**Computed effective electron mass, c-axis lattice thermal conductivity at 300 K and maximum zone-centre phonon frequency without LO shift of crystals of space group I-4**

Listed below are 6 crystals of space group I-4 together with their effective electron mass, c-axis lattice thermal conductivity at 300 K and maximum zone-centre phonon frequency without LO shift. These quantities were computed with r2SCAN, and the calculations were run in the unnamed code.

```
crystal     electron mass (mₑ)  c-axis lattice thermal conductivity at 300 K (W/(m K))  max. phonon at Γ, no LO shift (cm⁻¹)
Zn2SiGeAs4               0.177                                                   19.07                                384.18
Zn2SiGeSb4               0.141                                                   17.19                                332.17
ZrHfGe2O8                1.037                                                    8.21                                797.13
HfGe2SnO8                0.309                                                    4.58                                797.62
TiSnS4                   0.679                                                    2.58                                417.74
HfSnS4                   0.614                                                    1.74                                387.76
```

Of all the entries, ZrHfGe2O8 shows the largest effective electron mass (1.037 mₑ), while Zn2SiGeSb4 shows the smallest effective electron mass (0.141 mₑ). In general, the maximum zone-centre phonon frequency without LO shift tends to be higher where the effective electron mass is larger. One deviation concerns TiSnS4 and HfGe2SnO8. The effective electron mass is larger for TiSnS4, at 0.679 mₑ against 0.309 mₑ, but the maximum zone-centre phonon frequency without LO shift of TiSnS4, 417.74 cm⁻¹, is lower than that of HfGe2SnO8, 797.62 cm⁻¹. The 3 crystals that contain hafnium have a mean effective electron mass of 0.653 mₑ, while the remaining crystals have a mean of 0.332 mₑ.